Crystals that contain potassium: calculated band gaps

The table lists 6 crystals that contain potassium with their band gaps, calculated with r2SCAN in Quantum ESPRESSO. All structures were taken after a relaxation with PBE. The mean atomic mass needs no calculation beyond the formula itself.

```
crystal                   mean atomic mass (u)  band gap (eV)
RbKCl2 (P4/mmm)                           48.9          5.399
CsK2ScV2O8 (P-3m1)                        34.7          3.545
KNbO3 (cubic perovskite)                  36.0          1.918
KAg2PS4 (I-42m)                           51.8          1.581
K3NbAg6P2S12 (I222)                       54.3          1.434
K2AuP (Cmcm)                              76.5          1.128
```

The band gap and the mean atomic mass tend to move in opposite directions: a larger band gap usually means a lower mean atomic mass. The tendency does not hold for RbKCl2 and CsK2ScV2O8. Although RbKCl2 has the larger band gap, 5.399 eV compared with 3.545 eV, its mean atomic mass of 48.9 u is higher than the 34.7 u of CsK2ScV2O8. Of the crystals listed, 3 contain phosphorus. Their mean band gap is 1.381 eV, compared with 3.621 eV for the others.